All values of band gap, ionisation energy and electron affinity in this table come from B3LYP calculations performed with the unnamed code on 6 films that contain oxygen. The geometries used here come from an earlier relaxation with PBEsol.

```
crystal          crystal structure    film  band gap (eV)  ionisation energy (eV)  electron affinity (eV)
LaScO3(100)                   Pnma   8.6 Å           5.16                     6.8                    1.59
Mg3Zn2O5(110)               I4/mmm   8.5 Å           4.13                     6.0                    1.89
La2ScInO6(010)              P2_1/c  11.7 Å           4.55                     6.7                    2.20
Sr2ZrTiO6(100)                I4/m  11.2 Å           4.90                     7.3                    2.38
Ca2Ti2MnO8(110)               C2/m  15.6 Å           4.22                     7.1                    2.86
TiGeO4(100)                   Cmmm   6.4 Å           4.63                     9.2                    4.52
```

Among these crystals, TiGeO4(100) has the largest electron affinity, 4.52 eV, and LaScO3(100) the smallest electron affinity, 1.59 eV. Crystals with a higher ionisation energy tend to have a larger electron affinity as well.

Compared with Mg3Zn2O5(110), LaScO3(100) has a higher ionisation energy (6.8 eV vs. 6.0 eV) and still a smaller electron affinity (1.59 eV vs. 1.89 eV), contrary to the trend. A mean electron affinity of 3.25 eV is found for the 3 entries that contain titanium, while the remaining entries give 1.89 eV.